### Calculated ionisation energy and band gap for films with (11-20) faces

The table lists 9 films with (11-20) faces. For each one it gives the ionisation energy and band gap. All values were calculated with RPBE in Quantum ESPRESSO. We did not relax the structures with the same method. The relaxation was done before, with PBEsol.

```
crystal           crystal structure                     film  ionisation energy (eV)  band gap (eV)
Ge3Pb2Te5(11-20)                  –  10 Å, Pb at the surface                   3.778           0.22
GeTe(11-20)                       –  10 Å, Ge at the surface                   4.596           0.53
InAlSb2(11-20)                 P3m1                   11.2 Å                   4.678           0.89
AlGaAsN(11-20)                 P3m1                    7.0 Å                   4.765           1.00
AlGaPN(11-20)                  P3m1                    8.6 Å                   4.888           1.21
AlSb(11-20)                wurtzite                    6.5 Å                   4.936           0.53
MgZnO2(11-20)                   R3m                    9.7 Å                   5.369           2.05
Zn4CdS5(11-20)                  R3m                    7.7 Å                   6.062           2.51
Al2O3(11-20)                    R-3                    7.2 Å                   7.100           3.67
```

Crystals with a higher ionisation energy tend to have a larger band gap as well. Compare AlSb(11-20) (ionisation energy 4.936 eV, band gap 0.53 eV) with AlGaAsN(11-20) (ionisation energy 4.765 eV, band gap 1.00 eV). AlSb(11-20) has the higher ionisation energy, yet the smaller band gap. Al2O3(11-20) has the largest band gap in the table, with 3.67 eV. Ge3Pb2Te5(11-20) has the smallest band gap, with 0.22 eV.